### Results for films that contain aluminium: band gap, electron affinity and ionisation energy

This table gives the band gap, electron affinity and ionisation energy for 8 films that contain aluminium. The values come from calculations with PBE0@PBE, done in GPAW. All structures had first been relaxed with LDA.

\begin{tabular}{lrrrrr}
\hline
crystal & crystal structure & film & band gap (eV) & electron affinity (eV) & ionisation energy (eV) \\
\hline
AlGaSbAs(11-20) & R3m & 8.3 Å & 2.0 & 3.543 & 5.5 \\
Al3GaSbAs3(010) & Cm & 10.2 Å & 1.8 & 3.942 & 5.8 \\
Al3Sb2As(010) & Imm2 & 6.3 Å & 1.3 & 4.545 & 5.8 \\
NaAlSeS(11-20) & R3m & 12.6 Å & 3.7 & 2.196 & 5.9 \\
Al2InAs3(100) & I-4m2 & 4.1 Å & 3.0 & 3.122 & 6.1 \\
Ga3AlAs4(010) & Cm & 5.9 Å & 2.1 & 3.954 & 6.1 \\
InAlN2(11-20) & P3m1 & 6.6 Å & 2.9 & 3.619 & 6.5 \\
AlGaO3(100) & C2/m & 11.5 Å & 5.9 & 2.573 & 8.5 \\
\hline
\end{tabular}

The band gap of AlGaO3(100) is 5.9 eV, the largest in the table. The band gap of Al3Sb2As(010) is 1.3 eV, the smallest. In most cases, a larger band gap goes with a smaller electron affinity.

The tendency fails for Ga3AlAs4(010) and AlGaSbAs(11-20). Of the two, Ga3AlAs4(010) has the larger band gap, with 2.1 eV against 2.0 eV. But the electron affinity of Ga3AlAs4(010) is larger: 3.954 eV against 3.543 eV. The band gap averages 2.0 eV over the 5 crystals that contain arsenic. Over the rest it averages 4.2 eV.